# Reading a table of crystals of two elements: volume per atom and minimum direct gap

The volume per atom and minimum direct gap of 9 crystals of two elements appear in the table that follows. They come from calculations with WC, carried out in SIESTA 5.4.2. The mean atomic mass is simply worked out from the formula, and so stands apart from the calculated values.

\begin{tabular}{lrrrr}
\hline
crystal & structure & volume per atom (Å³) & mean atomic mass (u) & minimum direct gap (eV) \\
\hline
BN & zinc blende & 6.0 & 12.4 & 8.8 \\
PbF2 & Pnma & 15.8 & 81.7 & 4.4 \\
LiH & rock salt & 8.0 & 4.0 & 2.9 \\
SrO2 & I4/mmm & 13.8 & 39.9 & 2.8 \\
SrO & P6\_3/mmc & 20.0 & 51.8 & 2.7 \\
K2Te & antifluorite & 44.6 & 68.6 & 2.4 \\
BaC2 & R-3m & 18.5 & 53.8 & 1.9 \\
ZnO & wurtzite & 11.9 & 40.7 & 0.9 \\
Zr3N4 & Fd-3m & 13.5 & 47.1 & 0.7 \\
\hline
\end{tabular}

No crystal in the table exceeds the volume per atom of K2Te, which is 44.6 Å³, and none falls below that of BN, which is 6.0 Å³. The volume per atom and the mean atomic mass broadly rise together: the crystals with a larger volume per atom are, for the most part, those with a higher mean atomic mass. This does not hold for every pair. Although the volume per atom of SrO (20.0 Å³) is larger than that of PbF2 (15.8 Å³), the mean atomic mass of SrO is lower: 51.8 u against 81.7 u.